The calculations cover 14 crystals of space group C2. They were run with HSE06@PBE in GPAW. The table collects the resulting band gaps. These calculations use structures that were relaxed with PBE. The mean atomic mass follows from the formula, not from the calculations.

| crystal | mean atomic mass (u) | band gap (eV) |
|---|---|---|
| Zn2GeP2Br2 | 60.7 | 1.22 |
| TeSe5 | 87.1 | 1.23 |
| K4Na4SiGe3As8 | 54.7 | 1.39 |
| Zn2GeP2I2 | 74.2 | 1.45 |
| Zn2GeP2Cl2 | 48.0 | 1.46 |
| Al5Sb2As3 | 60.3 | 1.89 |
| Au2BiAsO8 | 67.2 | 2.45 |
| Mg3ZnSi2Sn2N8 | 34.0 | 3.03 |
| RbNaBi2O4 | 73.8 | 3.15 |
| MgZn3Ge4O12 | 35.1 | 4.20 |
| Ca2WMoO8 | 40.7 | 5.08 |
| Si2GeSnO8 | 31.3 | 5.16 |
| Al2GaP3O12 | 22.7 | 6.88 |
| Si2CO6 | 18.2 | 7.94 |

The largest band gap in the table is that of Si2CO6. The smallest is that of Zn2GeP2Br2. Look at the band gap and the mean atomic mass side by side. Where the band gap is larger, the mean atomic mass is mostly lower.

An exception appears with RbNaBi2O4 and K4Na4SiGe3As8. Of the two, RbNaBi2O4 has the larger band gap: 3.15 eV versus 1.39 eV. Its mean atomic mass, however, is higher: 73.8 u versus 54.7 u. The mean band gap is 4.98 eV for the 7 crystals that contain oxygen. It is 1.67 eV for the others. In Zn2GeP2Cl2 1.46 eV, Zn2GeP2Br2 1.22 eV, Zn2GeP2I2 1.45 eV, one element moves down its group. The band gap rises at some steps and falls at others.

Calculations of this kind do not show whether all of these crystals can be made. Some of them exist only on paper.